Calculated density of states near the Fermi level and maximum atomic spin moment of crystals of three elements

We ran PW91 calculations in GPAW for 6 crystals of three elements. The table gives the resulting density of states near the Fermi level and maximum atomic spin moment for each of them. We took structures that had already been relaxed with PBE+D3(BJ).

| crystal | structure | DOS within 0.2 eV of the Fermi level (states/eV per atom) | max. spin moment of an atom (μB) |
|---|---|---|---|
| VPSe4 | P-6m2 | 0.3 | 0.851 |
| VAsSe4 | P-6m2 | 0.3 | 0.893 |
| VBiSe4 | P-6m2 | 0.5 | 0.975 |
| Fe4Te3S | Amm2 | 0.7 | 1.804 |
| Fe4Te3S | P4mm | 0.7 | 1.866 |
| Fe4Te3S | Pmm2 | 0.7 | 1.915 |

The largest maximum atomic spin moment belongs to Fe4Te3S (Pmm2) and the smallest maximum atomic spin moment to VPSe4, with 1.915 μB and 0.851 μB respectively. The maximum atomic spin moment and the density of states near the Fermi level follow each other fairly well. A larger maximum atomic spin moment usually means a higher density of states near the Fermi level. Averaged over the 3 crystals that contain sulfur, the maximum atomic spin moment is 1.862 μB. For the others it is 0.906 μB.